Crystals of space group R-3m: shear modulus and Debye temperature

The shear modulus and Debye temperature given here for 9 crystals of space group R-3m come from MACE-MPA-0 calculations in MACE.

```
crystal	shear modulus (GPa)	elastic Debye temperature (K)
Ti2MnB6	221.1	1093.2
Al2CdSO3	44.9	447.5
Ta2Al3Cu	101.8	443.1
HfTaO4	88.6	432.1
Hf2Al3Pd	80.7	388.7
MgCd4O5	48.7	371.4
CdCN2	23.2	315.1
Ge3Sn3P8	16.9	234.3
CuBiO2	20.1	215.9
```

The Debye temperature is highest for Ti2MnB6 and lowest for CuBiO2, at 1093.2 K and 215.9 K. Crystals with a higher shear modulus mostly have a higher Debye temperature. The tendency fails for HfTaO4 compared with Al2CdSO3: shear modulus 88.6 GPa against 44.9 GPa, yet Debye temperature 432.1 K against 447.5 K, so its Debye temperature is lower despite its higher shear modulus.